The table below lists maximum atomic spin moment and band gap for 6 crystals of space group Pnma that contain phosphorus, calculated with PBEsol in Quantum ESPRESSO.

<table>
<tr><th>crystal</th><th>max. spin moment of an atom (μB)</th><th>band gap (eV)</th></tr>
<tr><td>FeP</td><td>0.585</td><td>0.00</td></tr>
<tr><td>FeCoP</td><td>1.672</td><td>0.00</td></tr>
<tr><td>MnCoP</td><td>2.509</td><td>0.00</td></tr>
<tr><td>LiFePO4</td><td>3.329</td><td>0.19</td></tr>
<tr><td>NaMnPO4</td><td>4.071</td><td>1.97</td></tr>
<tr><td>LiMnPO4</td><td>4.109</td><td>2.02</td></tr>
</table>

For the 3 entries that contain oxygen, the mean band gap comes to 1.39 eV. The rest of the table averages 0.00 eV. In general, the maximum atomic spin moment is larger where the band gap is larger.

These results say nothing about whether every crystal listed can be synthesised. Several exist only on paper.